## Calculation record: change in volume per atom, distance to the site's neighbours and density of states near the Fermi level of point defects in crystals that contain sulfur

Calculations with r2SCAN+rVV10 in VASP gave the change in volume per atom, distance to the site's neighbours and density of states near the Fermi level of 9 point defects in crystals that contain sulfur, which the table reports.

```
crystal,crystal structure,defect,change in volume (%),mean distance to neighbours (Å),DOS within 0.4 eV of the Fermi level (states/eV per atom)
PtSeS,P3m1,8.33% P,-2.44,2.38,0.143
PdS,NiAs type,"As-doped, +2% biaxial strain in the (0001) plane, cell of 36 atoms",0.25,2.54,0.551
NbMo3S8,Pmm2,"Sb-doped, cell of 24 atoms",2.93,2.83,0.247
Pt3Se5S,R3,20% Bi,0.84,2.73,0.276
NbWSe3S,P3m1,16.7% As,-0.24,2.53,0.564
Ta2Mo2TeS7,Cm,14.3% As,0.64,2.66,0.485
ReMo3Se4S4,Pm,25% Br,4.04,2.86,0.203
HfMoTe2S2,P-6m2,12.5% Bi,0.47,3.26,0.442
NiPS3,C2/m,25% Mg,2.75,2.57,0.019
```

Ordering the crystals by distance to the site's neighbours shows that the change in volume per atom is generally larger where the distance to the site's neighbours is larger. Compared with NiPS3 with 25% Mg, HfMoTe2S2 with 12.5% Bi has a larger distance to the site's neighbours (3.26 Å against 2.57 Å) but a change in volume per atom that is smaller (0.47 % against 2.75 %). This pair runs against the tendency. In the table, the change in volume per atom of ReMo3Se4S4 with 25% Br (4.04 %) is the largest, and that of PtSeS with 8.33% P (-2.44 %) the smallest.